# Table of shear modulus and formation energy for crystals that contain boron

Below are 12 crystals that contain boron. For each, the shear modulus and formation energy are given. The values come from PET-OMat-S calculations in UPET.

| crystal | shear modulus (GPa) | formation energy (eV/atom) |
|---|---|---|
| NbAlB4 (Pmmm) | 146 | −0.33 |
| AlIn4B3Sb4As4 (Imm2) | 21 | 0.19 |
| MnMoB4 (Pmmm) | 133 | −0.27 |
| HfTiB2 (Pmc2_1) | 159 | −0.77 |
| MnCuB8 (C2/m) | 125 | 0.15 |
| In5BP6 (Cm) | 38 | −0.14 |
| RuOsB4 (Pmm2) | 171 | −0.24 |
| Al2GaB3As6 (Cm) | 61 | −0.05 |
| Fe3CoB4 (Pc) | 133 | −0.36 |
| Mn4BC (Pbcm) | 105 | −0.17 |
| Fe2CoNiB2 (Cm) | 107 | −0.26 |
| AlIn2B2Sb5 (C222_1) | 27 | 0.25 |

As a rule, the formation energy is lower where the shear modulus is higher. The rule is not strict. Compare RuOsB4 and Fe3CoB4. The shear modulus of RuOsB4 is higher: 171 GPa against 133 GPa. But its formation energy is higher: −0.24 eV/atom against −0.36 eV/atom. Crystals that contain indium: 3 entries, mean formation energy 0.10 eV/atom. All others: mean formation energy −0.26 eV/atom.